Results for crystals that contain scandium: effective electron mass and band gap

Calculations with PBE in CP2K gave the effective electron mass and band gap listed here for 12 crystals that contain scandium.

```
crystal             electron mass (mₑ)  band gap (eV)
LuScAlBiO6 (R3)                  1.167           2.49
KScHf2O6 (Pmm2)                  2.520           2.88
La4Lu2ScAlO12 (Cm)               2.152           3.48
Sc2ZnSnO6 (P-6m2)                0.373           0.31
Sc2InF9 (Cmmm)                   1.114           5.19
ScAl2InN4 (P2/m)                 0.549           1.86
ScAl2GaB2N6 (Cm)                 0.963           2.75
Y3Sc2In3N8 (Pm)                  0.248           1.25
Sc3InN4 (Cmmm)                   0.308           0.79
ScAl2Ga3As6 (P3m1)               0.082           0.71
Sc2HfPbO6 (P4/mmm)               0.385           0.82
ScAlN2 (P-6m2)                   0.259           1.72
```

Sc2InF9 had the largest band gap, 5.19 eV, and Sc2ZnSnO6 the smallest, 0.31 eV. A larger band gap tended to go with a larger effective electron mass. One exception was Y3Sc2In3N8: its band gap was larger than that of Sc2ZnSnO6 (1.25 eV against 0.31 eV), yet its effective electron mass was smaller (0.248 mₑ against 0.373 mₑ).

The calculations gave no answer on whether each of these crystals can be made. Some have been described only on paper.